**Crystals of four elements: density of states near the Fermi level and formation energy**

I ran PBEsol calculations in VASP 6.6.1 on 12 crystals of four elements, and the table below collects their density of states near the Fermi level and formation energy. Mean atomic masses come from the chemical formulas and are not part of the computed results.

<table>
<tr><th>crystal</th><th>structure</th><th>mean atomic mass (u)</th><th>DOS within 0.2 eV of the Fermi level (states/eV per atom)</th><th>formation energy (eV/atom)</th></tr>
<tr><td>HfTi3TaN5</td><td>R3m</td><td>57.3</td><td>0.38</td><td>−1.781</td></tr>
<tr><td>Hf2Si3Ge3C2</td><td>R3m</td><td>68.3</td><td>0.48</td><td>0.210</td></tr>
<tr><td>LiCuRhBi</td><td>F-43m</td><td>95.6</td><td>0.59</td><td>−0.056</td></tr>
<tr><td>Al4CoRh2Ru</td><td>P4mm</td><td>59.2</td><td>0.30</td><td>−0.872</td></tr>
<tr><td>ZrHfCN</td><td>P4/mmm</td><td>73.9</td><td>0.23</td><td>−1.520</td></tr>
<tr><td>SrPd2AsP</td><td>I4mm</td><td>81.3</td><td>0.38</td><td>−0.838</td></tr>
<tr><td>Hf4AlGaC2</td><td>P-6m2</td><td>104.3</td><td>0.30</td><td>−0.789</td></tr>
<tr><td>NbV2CN2</td><td>Pm</td><td>39.1</td><td>0.24</td><td>−0.866</td></tr>
<tr><td>Li3Nb2Ir3B</td><td>R3m</td><td>88.2</td><td>0.52</td><td>−0.140</td></tr>
<tr><td>ZrVRuN3</td><td>P-6</td><td>47.5</td><td>0.56</td><td>−0.593</td></tr>
<tr><td>TaAlCoCu</td><td>P4mm</td><td>82.6</td><td>0.62</td><td>−0.266</td></tr>
<tr><td>KMnCuN2</td><td>P-4m2</td><td>37.1</td><td>0.49</td><td>0.002</td></tr>
</table>

The density of states near the Fermi level and the formation energy tend to rise together in this table. I note an exception in TaAlCoCu and Hf2Si3Ge3C2. The density of states near the Fermi level is 0.62 states/eV per atom for TaAlCoCu and 0.48 states/eV per atom for Hf2Si3Ge3C2, and the formation energy is −0.266 eV/atom and 0.210 eV/atom, so the formation energy of TaAlCoCu is lower. The highest density of states near the Fermi level in the table belongs to TaAlCoCu, at 0.62 states/eV per atom, and the lowest to ZrHfCN, at 0.23 states/eV per atom.